Comparing films with (110) faces by minimum direct gap, electron affinity and ionisation energy

Below are 10 films with (110) faces with their minimum direct gap, electron affinity and ionisation energy, as calculated in CP2K with PBE. We relaxed the structures with PBEsol first and then ran the calculations on them.

\begin{tabular}{lrrrrr}
\hline
crystal & crystal structure & film & minimum direct gap (eV) & electron affinity (eV) & ionisation energy (eV) \\
\hline
ScTaO4(110) & I4\_1md & 4.8 Å & 4.36 & 3.621 & 7.98 \\
HfTiO4(110) & I4\_1md & 4.7 Å & 3.88 & 3.968 & 7.83 \\
MgO(110) & – & 10 Å, Mg at the surface & 2.03 & 2.727 & 4.76 \\
GaN(110) & zinc blende & 4.8 Å & 1.77 & 4.266 & 5.58 \\
SiGe(110) & zinc blende & 5.9 Å, H-capped & 1.66 & 3.132 & 4.79 \\
ZrSiO4(110) & F-43m & 5.8 Å & 1.09 & 4.192 & 5.29 \\
Pb5Te4Se(110) & I4/mmm & 12.8 Å & 0.82 & 3.419 & 4.24 \\
Sc2AlGaN4(110) & P4/mmm & 4.3 Å & 0.46 & 3.196 & 3.66 \\
HgTe(110) & zinc blende & 11.5 Å & 0.44 & 4.279 & 4.72 \\
Pb2TeSe(110) & Pmc2\_1 & 15.9 Å & 0.35 & 4.134 & 4.48 \\
\hline
\end{tabular}

There is a rough trend that the ionisation energy is higher where the minimum direct gap is larger. MgO(110) and ZrSiO4(110) do not follow this. The minimum direct gap of MgO(110) is larger (2.03 eV versus 1.09 eV), but its ionisation energy of 4.76 eV is lower than the 5.29 eV of ZrSiO4(110). Of all crystals in the table, ScTaO4(110) has the largest minimum direct gap (4.36 eV) and Pb2TeSe(110) the smallest minimum direct gap (0.35 eV). Looking at the 4 crystals that contain oxygen, their minimum direct gap averages 2.84 eV. The other crystals average 0.92 eV.